The table lists the density and lattice parameter a of 6 crystals of space group P4/mmm that contain tellurium, calculated with optB88-vdW in VASP 6.6.1. Mean atomic mass is fixed by the formula and is not a result of the calculations.

| crystal | mean atomic mass (u) | density (g/cm³) | a (Å) |
|---|---|---|---|
| Al2TeS | 53.4 | 4.0 | 3.967 |
| Ga2TeS | 74.8 | 5.5 | 3.993 |
| MgZnTe2 | 86.2 | 5.6 | 4.149 |
| Sn4TeSe2S | 99.1 | 5.8 | 4.315 |
| Sn2TeSe | 111.0 | 6.0 | 4.419 |
| Pb2TeS | 143.5 | 7.6 | 4.460 |

The largest lattice parameter a belongs to Pb2TeS at 4.460 Å, the smallest lattice parameter a to Al2TeS at 3.967 Å. Sorted by density, the crystals stand in exactly the same order as sorted by lattice parameter a, with no exception.